Here we have 11 carbon-doped crystals, and for each one the table lists the distance to the site's neighbours and change in volume per atom, all calculated with MACE-MPA-0+D3(BJ) in MACE 0.3.16.

```
crystal     crystal structure                     defect  mean distance to neighbours (Å)  change in volume (%)
AlGa5As2N4               P3m1  C-doped, cell of 36 atoms                           1.9756                  -0.5
Al2GaIn3N6               P3m1  C-doped, cell of 36 atoms                           2.0574                   0.2
GaIn3N4                  P3m1  C-doped, cell of 32 atoms                           2.1399                   0.3
In3P2N                     Pm  C-doped, cell of 24 atoms                           2.2140                   0.4
Hf3N4                   I-43d  C-doped, cell of 28 atoms                           2.3873                   0.5
GaInN2                   P3m1  C-doped, cell of 36 atoms                           2.0665                   0.6
GaIn2N3                  P3m1  C-doped, cell of 36 atoms                           2.0846                   0.7
Si3N4                  P6_3/m  C-doped, cell of 42 atoms                           1.7748                   0.7
Sc2InN3                I4/mmm  C-doped, cell of 30 atoms                           2.2794                   0.8
TiSi5N8                    Pm  C-doped, cell of 28 atoms                           1.8049                   0.8
AlIn5N6                    R3  C-doped, cell of 24 atoms                           2.1274                   1.0
```

- If we look down the change in volume per atom column, C-doped AlIn5N6 has the largest change in volume per atom, 1.0 %, while C-doped AlGa5As2N4 has the smallest change in volume per atom, -0.5 %.
- Here the distance to the site's neighbours doesn't say much about the change in volume per atom, and the two don't line up in any clear way.
- Similar distance to the site's neighbours doesn't mean similar change in volume per atom, as C-doped GaIn3N4 (2.1399 Å) and C-doped AlIn5N6 (2.1274 Å) show with a change in volume per atom of 0.3 % and 1.0 % respectively.